### Results for crystals that contain antimony: mean nearest-neighbour distance, elastic constant C11 and shear modulus

The following table holds mean nearest-neighbour distance, elastic constant C11 and shear modulus of 16 crystals that contain antimony, as computed with PBE in SIESTA.

```
crystal,structure,mean nearest-neighbour distance (Å),C11 (GPa),shear modulus (GPa)
AlGa2SbP2,P3m1,2.44,117.1,36
LaPtSb,P-6m2,2.92,157.2,26
AlSb,zinc blende,2.71,76.6,29
AlIn2Sb3,I-4m2,2.80,74.5,22
Ta3Sb,Pm-3n,2.73,361.3,80
PdPtBiSb,P3m1,2.80,125.3,23
YSb,rock salt,3.10,148.6,35
GaSb,zinc blende,2.71,70.3,29
PtSb2,Pa-3,2.73,209.8,56
KSbO3,R-3,2.18,148.0,30
ZnSiSb2,R3m,2.63,71.8,18
ScSb,rock salt,2.95,152.6,35
AlGa2Sb3,I-4m2,2.70,88.0,29
Mg3Sb2,P-3m1,2.92,71.9,16
Al3Sb2As,P3m1,2.60,101.7,32
BaCd2Sb2,P-3m1,3.04,75.2,15
```

The table shows the elastic constant C11 mostly following the shear modulus: higher shear modulus, higher elastic constant C11. Not every pair follows the pattern. For AlGa2SbP2 and LaPtSb, the shear moduli are 36 GPa and 26 GPa, so AlGa2SbP2 has the higher shear modulus, yet the elastic constants C11 are 117.1 GPa and 157.2 GPa, and the elastic constant C11 of AlGa2SbP2 is the lower one. Likewise, the comparison of GaSb with BaCd2Sb2 runs against the tendency. GaSb has the higher shear modulus, 29 GPa compared with 15 GPa, but its elastic constant C11 of 70.3 GPa is lower than the 75.2 GPa we compute for BaCd2Sb2.